### Computed shear modulus, Poisson's ratio and longitudinal speed of sound for crystals that contain nitrogen

Calculated shear modulus, Poisson's ratio and longitudinal speed of sound (method PET-OMat-S, code UPET) are tabulated for 9 crystals that contain nitrogen.

```
crystal           shear modulus (GPa)  Poisson's ratio  longitudinal speed of sound (km/s)
NbW2CN2 (P-6m2)                   223            0.235                                7.04
TaMo2CN2 (P3m1)                   188            0.265                                7.37
TiTa5C3N3 (Imm2)                  152            0.267                                6.28
CrWPN (P3m1)                      140            0.248                                6.37
ZrTi3NbN5 (I4mm)                  136            0.282                                8.45
AlBPN (P3m1)                      103            0.228                                9.94
YScIn2N4 (I-4m2)                   93            0.258                                6.55
AlGaInN3 (P2_1)                    92            0.255                                7.08
Al4Ga4AsN7 (Cm)                    86            0.256                                7.49
```

Of all entries, the Poisson's ratio is highest for ZrTi3NbN5, at 0.282, and lowest for AlBPN, at 0.228. Sorting by longitudinal speed of sound leaves the Poisson's ratio without a recognizable pattern.